For 16 crystals of two elements, we calculated the Fermi velocity and density of states near the Fermi level with rev-vdW-DF2, using CP2K, and gathered the results in the table. For the geometry, an earlier relaxation with PBE was used. The mean atomic mass is simply worked out from the formula, not calculated like the other properties.

| crystal | structure | mean Fermi velocity (×10⁵ m/s) | DOS within 0.2 eV of the Fermi level (states/eV per atom) | mean atomic mass (u) |
|---|---|---|---|---|
| PdPt | I4_1/amd | 2.7 | 1.98 | 151 |
| Pd2Pt | I4/mmm | 2.8 | 2.08 | 136 |
| CuO | P4_2/mmc | 3.1 | 0.54 | 40 |
| TiTa | CsCl type | 3.6 | 2.06 | 114 |
| InRh | CsCl type | 3.9 | 0.60 | 109 |
| PtW | Pmma | 4.0 | 0.65 | 189 |
| Zr2Au | I4/mmm | 4.3 | 0.53 | 126 |
| Ru3Mo | P-6m2 | 4.8 | 0.96 | 100 |
| IrRu | Pmmn | 5.2 | 0.90 | 147 |
| HfMo | Cmmm | 5.4 | 1.04 | 137 |
| MoP | WC type | 6.1 | 0.40 | 63 |
| TiN | rock salt | 7.0 | 0.43 | 31 |
| Li3Ga | Fm-3m | 8.1 | 0.40 | 23 |
| InPd | CsCl type | 9.3 | 0.40 | 111 |
| ZrN | rock salt | 10.2 | 0.33 | 53 |
| InSb | CsCl type | 11.4 | 0.59 | 118 |

Of all the crystals here, Pd2Pt has the highest density of states near the Fermi level (2.08 states/eV per atom) and ZrN the lowest (0.33 states/eV per atom). Here density of states near the Fermi level and Fermi velocity pull in opposite directions. Where the density of states near the Fermi level is higher, the Fermi velocity is usually lower. The trend does not hold for HfMo and CuO. With 1.04 states/eV per atom against 0.54 states/eV per atom, HfMo is the one whose density of states near the Fermi level is higher, but its Fermi velocity is higher (5.4 ×10⁵ m/s against 3.1 ×10⁵ m/s). InRh and InSb have nearly the same density of states near the Fermi level, 0.60 states/eV per atom and 0.59 states/eV per atom, but clearly different Fermi velocities: 3.9 ×10⁵ m/s against 11.4 ×10⁵ m/s. Averaged over the 3 crystals that contain platinum, the density of states near the Fermi level is 1.57 states/eV per atom. Averaged over all the others, it is 0.71 states/eV per atom.